Calculations with PET-OMAD-S in UPET supplied the Debye temperature and Young's modulus shown for the 11 crystals that contain copper in this table.

| crystal | structure | elastic Debye temperature (K) | Young's modulus (GPa) |
|---|---|---|---|
| Cd8CuPt3 | Pm-3m | 131.16 | 34 |
| SrZn3Cu2 | P6/mmm | 295.17 | 91 |
| CuAgAu | I4mm | 231.04 | 107 |
| AlCuIr | Imma | 356.57 | 203 |
| CuIr | P4/nmm | 394.35 | 326 |
| RbCuS2 | Cmcm | 144.35 | 14 |
| ZrInCu2 | Heusler | 307.54 | 124 |
| InCuAgPd | P3m1 | 232.66 | 85 |
| NbAlCu2 | Heusler | 276.40 | 81 |
| CdCu2SnTe4 | Aem2 | 161.56 | 37 |
| NbCu3S4 | P-43m | 297.98 | 64 |

No crystal here exceeds CuIr in Debye temperature, and none falls below Cd8CuPt3, whose value of 131.16 K compares with 394.35 K for CuIr. The Young's modulus and the Debye temperature move largely in step, and a higher Debye temperature is found mostly among the crystals whose Young's modulus is higher. Among the crystals that break the pattern are CuAgAu and NbCu3S4, where a higher Young's modulus for CuAgAu (107 GPa against 64 GPa) goes with a lower Debye temperature (231.04 K against 297.98 K).